This table covers 10 point defects in crystals that contain sulfur. For each crystal it gives change in volume per atom and distance to the site's neighbours, as calculated with PBE+D3(BJ) in VASP 6.6.1.

```
crystal     crystal structure                      defect  change in volume (%)  mean distance to neighbours (Å)
NbWS4                   P-6m2                      25% Sb                 5.516                             3.00
In6Te3Se2S               P3m1  Pb-doped, cell of 48 atoms                 0.877                             2.89
WMoTeS3                  P3m1  Ga-doped, cell of 36 atoms                 0.937                             2.73
Ta2CuS4                  P3m1  Br-doped, cell of 28 atoms                 0.869                             2.64
GaInS2                    R3m                    12.5% Sb                 3.402                             2.60
Mo4SeS7                    Pm                    14.3% As                 0.066                             2.54
HfTi4Se7S3               P3m1                     16.7% P                -0.553                             2.46
Mo2SeS3                   R3m   V-doped, cell of 24 atoms                -1.630                             2.35
AlAsSe2S2                 P-4  Ge-doped, cell of 24 atoms                -2.036                             2.32
WMoSeS3                  P3m1   N-doped, cell of 36 atoms                -0.915                             2.02
```

Where the change in volume per atom is larger, the distance to the site's neighbours is usually larger too. One exception is GaInS2 with 12.5% Sb. Its change in volume per atom of 3.402 % exceeds the 0.877 % of Pb-doped In6Te3Se2S. Its distance to the site's neighbours, 2.60 Å, is nevertheless smaller than the 2.89 Å of Pb-doped In6Te3Se2S.